### Point defects in crystals that contain germanium: gap between filled and empty levels and maximum atomic spin moment

The table covers 7 point defects in crystals that contain germanium. Their gap between filled and empty levels and maximum atomic spin moment were not measured but calculated, using DD-r2SCANH as implemented in the unnamed plane-wave code. Before these calculations, all structures were relaxed with r2SCAN.

| crystal | crystal structure | defect | gap between filled and empty levels (eV) | max. spin moment of an atom (μB) |
|---|---|---|---|---|
| GeS2 | Fdd2 | In-doped, cell of 36 atoms | 0.433 | 0.140 |
| GeSe2 | I-42d | Bi-doped, cell of 48 atoms | 1.026 | 0.154 |
| MgGeP2 | I-42d | Sn-doped, cell of 32 atoms | 1.095 | 0.241 |
| CdGeP2 | I-42d | 6.25% Si | 0.500 | 0.262 |
| GeO2 | Pbcn | Nb-doped, cell of 24 atoms | 1.801 | 0.561 |
| Ge2N2O | Cmc2_1 | In-doped, cell of 40 atoms | 1.840 | 0.660 |
| CaTiGeO5 | C2/c | V-doped, cell of 32 atoms | 4.336 | 0.863 |

At the two ends of the range of maximum atomic spin moment stood V-doped CaTiGeO5 with 0.863 μB and In-doped GeS2 with 0.140 μB. Where the gap between filled and empty levels was larger, the maximum atomic spin moment was mostly larger too.

Bi-doped GeSe2 and CdGeP2 with 6.25% Si did not fit this. The gap between filled and empty levels of Bi-doped GeSe2 was larger (1.026 eV against 0.500 eV), but its maximum atomic spin moment, 0.154 μB, was smaller than the 0.262 μB of CdGeP2 with 6.25% Si. The mean maximum atomic spin moment was 0.695 μB for the 3 crystals that contain oxygen and 0.199 μB for the rest.